Listed here are 17 crystals of two elements with their longitudinal speed of sound and elastic constant C13, calculated at the LDA level using VASP.

| crystal | longitudinal speed of sound (km/s) | C13 (GPa) |
|---|---|---|
| MnFe2 (CdI2 type) | 7.83 | 170.00 |
| HfN (NiAs type) | 6.24 | 153.77 |
| WN (WC type) | 6.41 | 299.16 |
| RhW (WC type) | 5.45 | 214.05 |
| BN (wurtzite) | 16.23 | 65.47 |
| SiC (P6_3mc) | 12.18 | 59.47 |
| SiGe (P-6m2) | 6.36 | 31.76 |
| SiGe (wurtzite) | 6.39 | 30.30 |
| Si3Sn (R-3m) | 6.13 | 39.09 |
| TiB2 (P6/mmm) | 11.79 | 122.50 |
| ZrN (NiAs type) | 8.16 | 144.85 |
| WP (WC type) | 6.13 | 192.51 |
| SrO (NiAs type) | 5.65 | 42.80 |
| BP (wurtzite) | 11.45 | 29.15 |
| WC (WC type) | 7.19 | 199.13 |
| Si3Ge (R-3m) | 7.32 | 41.59 |
| MgS (wurtzite) | 6.35 | 47.31 |

WN has the highest elastic constant C13 in the table, at 299.16 GPa, while BP has the lowest, at 29.15 GPa. In this table, the longitudinal speed of sound and the elastic constant C13 show no clear relation to each other.